**Crystals of four elements: calculated maximum atomic spin moments**

The maximum atomic spin moments given here for 10 crystals of four elements were obtained by calculation, with PBEsol as the method and GPAW 26.7.0 as the code. Structural relaxation was carried out earlier with PBE, and the relaxed structures served as input for these calculations. No calculation is needed for the mean atomic mass, since it follows from the formula alone. It should be kept in mind that these results do not show whether the crystals can all be made, as some are purely theoretical.

\begin{tabular}{lrrr}
\hline
crystal & structure & max. spin moment of an atom (μB) & mean atomic mass (u) \\
\hline
Hf2MnZnO6 & R3 & 4.342 & 57.33 \\
Ti2MnZnO6 & R3 & 4.210 & 31.20 \\
BaFeHgAs2 & I-4m2 & 2.813 & 108.72 \\
K2FeCoSe4 & C2 & 2.683 & 63.61 \\
TaNb2VO8 & P-1 & 1.968 & 45.47 \\
NaVP2S7 & C2 & 1.712 & 32.75 \\
Al6Co3AgRu2 & P-3m1 & 0.411 & 54.06 \\
CaCu3Os4O12 & Im-3 & 0.151 & 59.18 \\
ZrTi2NbO8 & C222 & 0.121 & 33.99 \\
CaCu3Ru4O12 & Im-3 & 0.001 & 41.35 \\
\hline
\end{tabular}

No clear connection between the maximum atomic spin moment and the mean atomic mass can be seen in these results.